So what's in the table: 10 crystals that contain oxygen, with band gap and volume per atom for each, worked out using optB88-vdW in CP2K.

```
crystal             band gap (eV)  volume per atom (Å³)
Sr3MgO4 (Pm-3m)              2.04                 15.90
TeO2 (P4_12_12)              2.66                 15.31
NaLaZr2O6 (P4/mmm)           3.10                 14.05
KNbO3 (Amm2)                 1.94                 13.19
Nb2O5 (C2/c)                 2.55                 12.27
CuO (P4/nmm)                 0.00                 12.06
Ti3GeO8 (C222)               2.33                 11.50
TiZnO3 (R-3)                 3.05                 10.61
ScTaO4 (P-4m2)               2.62                 10.60
LiCoO2 (R-3m)                1.27                  8.16
```

Of all the crystals listed, Sr3MgO4 comes out with the largest volume per atom, 15.90 Å³, while LiCoO2 has the smallest, 8.16 Å³. There's no obvious trend connecting band gap with volume per atom in these data. NaLaZr2O6 and TiZnO3 have nearly the same band gap, 3.10 eV and 3.05 eV, but their volume per atom differs clearly: 14.05 Å³ against 10.61 Å³.